## Formation energy and elastic constant C11 of crystals of two elements

Listed are 9 crystals of two elements together with their formation energy and elastic constant C11. The values were calculated in SIESTA with LDA. The column giving the mean atomic mass follows from the formula and therefore carries no computational uncertainty.

| crystal | structure | formation energy (eV/atom) | C11 (GPa) | mean atomic mass (u) |
|---|---|---|---|---|
| Au3Sn | Cu3Au type | -0.0259 | 168.2 | 177.41 |
| ZnCo | CsCl type | -0.0627 | 268.5 | 62.16 |
| AlSb | wurtzite | -0.1572 | 100.6 | 74.37 |
| ZnTe | zinc blende | -0.2512 | 73.3 | 96.49 |
| SnS2 | P6_3mc | -0.5369 | 138.6 | 60.94 |
| PtS2 | P6_3mc | -0.5386 | 198.9 | 86.40 |
| TiP | rock salt | -1.2284 | 374.3 | 39.42 |
| MgI2 | CdI2 type | -1.5174 | 53.0 | 92.70 |
| ZnO | rock salt | -1.7521 | 336.5 | 40.69 |

The elastic constant C11 ranges from 53.0 GPa for MgI2 to 374.3 GPa for TiP. For most pairs of crystals in the table, the one with the higher mean atomic mass has the lower elastic constant C11.

The tendency does not hold for Au3Sn and AlSb. With a mean atomic mass of 177.41 u, Au3Sn exceeds AlSb (74.37 u) in this respect, but its elastic constant C11 of 168.2 GPa is higher than that of AlSb, which is 100.6 GPa. The same departure is seen for PtS2 relative to SnS2: with 86.40 u against 60.94 u, PtS2 has the higher mean atomic mass, and yet its elastic constant C11 (198.9 GPa) is higher than that of SnS2 (138.6 GPa).